**Results for films with (0001) faces that contain oxygen: surface energy and band gap**

For 7 films with (0001) faces that contain oxygen, the table reports the surface energy and band gap as calculated with PBE in FLEUR.

| crystal | crystal structure | film | surface energy (J/m²) | band gap (eV) |
|---|---|---|---|---|
| Rh2O3(0001) | R-3c | 9.3 Å | 1.181 | 0.451 |
| In2O3(0001) | R-3c | 9.8 Å | 1.016 | 1.345 |
| Ga2O3(0001) | R-3c | 9.1 Å | 0.861 | 2.616 |
| MgO(0001) | P6_3/mmc | 12.7 Å | 0.779 | 3.325 |
| Lu2O3(0001) | P-3m1 | 17.3 Å | 0.624 | 3.701 |
| La2O3(0001) | P-3m1 | 6.2 Å | 0.633 | 3.872 |
| Y2O3(0001) | P-3m1 | 11.8 Å | 0.690 | 4.128 |

Of all entries, Y2O3(0001) has the largest band gap (4.128 eV) and Rh2O3(0001) the smallest band gap (0.451 eV). A higher surface energy generally goes along with a smaller band gap in this table, although the trend is not strict. Against the trend, the band gap of Y2O3(0001) is larger than that of Lu2O3(0001), 4.128 eV against 3.701 eV, although its surface energy is higher, 0.690 J/m² against 0.624 J/m².